### Surface energy and mean nearest-neighbour distance of films that contain palladium

Listed here are the surface energy and mean nearest-neighbour distance of 9 films that contain palladium. All values were obtained from MACE-MPA-0 calculations run in MACE.

\begin{tabular}{lrrrr}
\hline
crystal & crystal structure & film & surface energy (J/m²) & mean nearest-neighbour distance (Å) \\
\hline
NiPdGe2(100) & Pmn2\_1 & 7.0 Å & 1.149 & 2.4154 \\
ZnPdRuPb(110) & P4mm & 4.6 Å & 0.645 & 2.6284 \\
Fe3CoNiPd(010) & Amm2 & 3.7 Å & 1.820 & 2.4355 \\
FePdAs2Se2(100) & P2\_1 & 11.7 Å & 0.666 & 2.3920 \\
PdPtGe2(100) & Pmn2\_1 & 7.4 Å & 1.073 & 2.5004 \\
Pd3P(010) & Pnma & 7.4 Å & 1.132 & 2.3001 \\
NiPdSi2(010) & Pmn2\_1 & 10.7 Å & 1.544 & 2.3518 \\
Ti2Pd3(001) & Cmcm & 6.9 Å & 1.442 & 2.6407 \\
Al6Ni5Pd(001) & C2/m & 18.4 Å & 1.532 & 2.4898 \\
\hline
\end{tabular}

Of all entries, Ti2Pd3(001) has the largest mean nearest-neighbour distance, at 2.6407 Å, while Pd3P(010) has the smallest mean nearest-neighbour distance, at 2.3001 Å. No consistent tendency linking surface energy to mean nearest-neighbour distance can be made out from these data.